Band gap, effective electron mass and effective hole mass in crystals of 5 elements

For 17 crystals of 5 elements, the band gap, effective electron mass and effective hole mass given below were calculated with GLLB-SC, using GPAW. The crystal structures were relaxed beforehand with PBEsol, a different method from the one used for these values.

\begin{tabular}{lrrr}
\hline
crystal & band gap (eV) & electron mass (mₑ) & hole mass (mₑ) \\
\hline
RbBe2BO3F2 (R32) & 10.9 & 0.60 & 2.087 \\
CsBe2BO3F2 (R32) & 10.9 & 0.55 & 2.116 \\
RbCdH2I3O (Cc) & 4.4 & 0.36 & 0.875 \\
Zn2Pb2Te2SeS (P3m1) & 1.4 & 0.36 & 0.532 \\
SiGeSn2Se4S4 (C2) & 3.0 & 0.35 & 0.774 \\
MgHgSnSe2S2 (C2) & 2.5 & 0.24 & 0.532 \\
ZrSi3GeSnN8 (R3m) & 2.2 & 0.23 & 0.522 \\
Mg5HgTe2Se3S (Cm) & 2.6 & 0.23 & 0.597 \\
Ca3Ga3Ge2SnH3 (R3) & 1.0 & 0.21 & 0.109 \\
MgZnCd2TeS3 (P1) & 2.8 & 0.20 & 0.456 \\
Zn8Cd2TeSeS8 (Pm) & 1.4 & 0.18 & 0.366 \\
Zn6Cd2TeSeS6 (Pm) & 1.4 & 0.18 & 0.359 \\
MgZnCd2Te2S2 (P1) & 2.5 & 0.17 & 0.386 \\
Zn5CdTeSeS4 (Cm) & 1.9 & 0.16 & 0.509 \\
MgZnCd2Te3S (P1) & 2.2 & 0.15 & 0.327 \\
Zn2Cd2TeSeS2 (Fmm2) & 1.7 & 0.14 & 0.309 \\
Zn2Cd2Te2SeS (P3m1) & 1.4 & 0.13 & 0.266 \\
\hline
\end{tabular}

Of the crystals listed, RbBe2BO3F2 has the largest effective electron mass (0.60 mₑ) and Zn2Cd2Te2SeS the smallest (0.13 mₑ). Crystals with a larger effective electron mass generally have a larger effective hole mass as well.

Ca3Ga3Ge2SnH3 departs from this tendency: its effective electron mass is larger than that of Zn5CdTeSeS4 (0.21 mₑ against 0.16 mₑ), yet its effective hole mass is smaller (0.109 mₑ against 0.509 mₑ). Averaged over the 3 crystals that contain oxygen, the effective electron mass is 0.50 mₑ. Over the other crystals it is 0.21 mₑ.